Listed here are 8 point defects in crystals that contain tantalum and their change in volume per atom, density of states near the Fermi level, distance to the site's neighbours and substitution energy, each value calculated by the unnamed code with HSE06.

```
crystal   crystal structure                      defect  change in volume (%)  DOS within 0.4 eV of the Fermi level (states/eV per atom)  mean distance to neighbours (Å)  substitution energy (eV)
TaCr2           cubic Laves  Mn-doped, cell of 24 atoms                -0.373                                                      0.673                            2.416                     0.890
TaV2            cubic Laves  Mn-doped, cell of 24 atoms                -0.835                                                      0.884                            2.416                     0.531
TaAl5Rh4             P4/mmm  Ge-doped, cell of 40 atoms                 0.247                                                      0.255                            2.550                     1.928
TaCo3            Cu3Au type  Cu-doped, cell of 32 atoms                 0.542                                                      0.365                            2.568                     0.311
Y4TaN5                   I4  As-doped, cell of 40 atoms                 3.530                                                      0.175                            2.604                     3.079
Sr6TaO8               Fm-3m  Pb-doped, cell of 30 atoms                 0.147                                                      0.015                            2.804                     2.181
Ta2Si                I4/mcm  Mo-doped, cell of 24 atoms                -0.652                                                      0.438                            3.003                     0.585
TaSn2                I4/mcm  Ga-doped, cell of 24 atoms                 0.346                                                      0.394                            3.353                    -0.068
```

As-doped Y4TaN5 has the largest change in volume per atom at 3.530 %. Mn-doped TaV2 has the smallest change in volume per atom at -0.835 %. A larger change in volume per atom generally goes with a lower density of states near the Fermi level here, though not in every case. One exception: the change in volume per atom of Cu-doped TaCo3 is larger than that of Pb-doped Sr6TaO8, 0.542 % against 0.147 %, yet its density of states near the Fermi level, 0.365 states/eV per atom, is higher than 0.015 states/eV per atom. The defects are neutral. Their energies are for atoms exchanged with the pure elements.